## Calculated mean nearest-neighbour distance and surface energy for films with (001) faces

For 7 films with (001) faces, the mean nearest-neighbour distance and surface energy were calculated with MEAM in LAMMPS. The results are listed in the table below.

```
crystal      crystal structure    film  mean nearest-neighbour distance (Å)  surface energy (J/m²)
TiPt8(001)              I4/mmm   3.9 Å                                2.689                    2.5
Fe2Ni(001)              I4/mmm  11.1 Å                                2.518                    2.5
Ni(001)                    fcc   6.9 Å                                2.468                    1.9
W(001)                     bcc   9.5 Å                                2.718                    3.9
MgAl(001)                Fd-3m  10.6 Å                                2.922                    0.7
Ti2Pd3(001)               Cmcm   6.9 Å                                2.674                    2.2
Ti(001)                    fcc  12.2 Å                                2.844                    2.5
```

No crystal in the table exceeds the surface energy of W(001), which is 3.9 J/m², and none falls below that of MgAl(001), which is 0.7 J/m². The table shows no clear relation between mean nearest-neighbour distance and surface energy.